Crystals that contain potassium and their band gap and formation energy

We calculated the band gap and formation energy of 7 crystals that contain potassium with PBEsol in GPAW. The results are collected in the table below. The mean atomic mass in the table is not a result of the calculations. It follows directly from the chemical formula.

| crystal | band gap (eV) | formation energy (eV/atom) | mean atomic mass (u) |
|---|---|---|---|
| K3SiF7 (P4/mbm) | 6.133 | −3.07 | 25 |
| KCu4S3 (P4/mmm) | 0.000 | −0.45 | 49 |
| K2PbF4 (I4/mmm) | 3.275 | −2.46 | 52 |
| KCdCuS2 (I-4m2) | 0.850 | −0.66 | 56 |
| K2AgWCl6 (Fm-3m) | 0.000 | −1.05 | 58 |
| KY3TeSeS3 (P-6) | 1.065 | −1.34 | 68 |
| CsKAgBiBr6 (F-43m) | 1.048 | −1.22 | 97 |

Crystals with a higher formation energy mostly have a smaller band gap. This is a tendency, not a strict rule. Compare KCdCuS2 and K2AgWCl6. KCdCuS2 has the higher formation energy, −0.66 eV/atom against −1.05 eV/atom. Its band gap, however, is larger: 0.850 eV against 0.000 eV.